What follows are calculated work function, mean nearest-neighbour distance and surface energy for 7 films with (0001) faces. I did the calculations in the unnamed plane-wave code at the LDA level.

| crystal | crystal structure | film | work function (eV) | mean nearest-neighbour distance (Å) | surface energy (J/m²) |
|---|---|---|---|---|---|
| Co(0001) | hcp | 17.9 Å | 5.41 | 2.386 | 2.8 |
| Ru3Mo(0001) | P6_3/mmc | 6.4 Å | 5.19 | 2.571 | 3.0 |
| Ag(0001) | P6_3/mmc | 4.7 Å | 4.97 | 2.801 | 1.2 |
| Te(0001) | P3_121 | 10.0 Å | 4.59 | 2.793 | 0.6 |
| InMo3Se3(0001) | P6_3/m | 6.7 Å | 4.55 | 2.613 | 1.2 |
| MoSn2(0001) | P6_222 | 4.9 Å | 4.55 | 2.730 | 1.4 |
| Ti2O3(0001) | R-3c | 4.6 Å | 3.63 | 1.849 | 1.6 |

The surface energy ranges from 0.6 J/m² for Te(0001) up to 3.0 J/m² for Ru3Mo(0001). Where the surface energy is higher, the mean nearest-neighbour distance is mostly smaller. One case that goes against this is Ru3Mo(0001) and Ti2O3(0001): Ru3Mo(0001) has the higher surface energy of the two (3.0 J/m² against 1.6 J/m²), yet its mean nearest-neighbour distance of 2.571 Å is larger than the 1.849 Å of Ti2O3(0001).